Here we look at 9 point defects in crystals that contain bismuth. Their substitution energy and maximum atomic spin moment, given in the table, come from calculations with PBEsol carried out in GPAW 26.7.0.

```
crystal    crystal structure                             defect  substitution energy (eV)  max. spin moment of an atom (μB)
ScRuBi2O6                 R3         Si-doped, cell of 30 atoms                     −2.04                               0.7
GeBi2Te4                   –  Ti-doped, sheet, cell of 28 atoms                     −0.71                               0.6
LaFeBi2O6                 R3         Ge-doped, cell of 30 atoms                      0.08                               3.9
AlFeBi2O6                 R3         Si-doped, cell of 40 atoms                      0.68                               3.9
LaBiO3                   R3c         Ge-doped, cell of 30 atoms                      0.78                               0.2
BiSbTe3                    –  Mn-doped, sheet, cell of 20 atoms                      0.81                               3.5
Na3Bi                  Fm-3m         Ge-doped, cell of 32 atoms                      1.75                               0.1
LiBiCl6                  R-3         Ni-doped, cell of 32 atoms                      1.82                               0.8
BiFeO3                   R3c         As-doped, cell of 30 atoms                      4.31                               3.6
```

The substitution energy does not follow the maximum atomic spin moment in any obvious way here. Among the crystals, 3 contain iron. Their mean maximum atomic spin moment is 3.8 μB, against 1.0 μB for the others. We treat the defects as neutral and take their energies for atoms exchanged with the pure elements.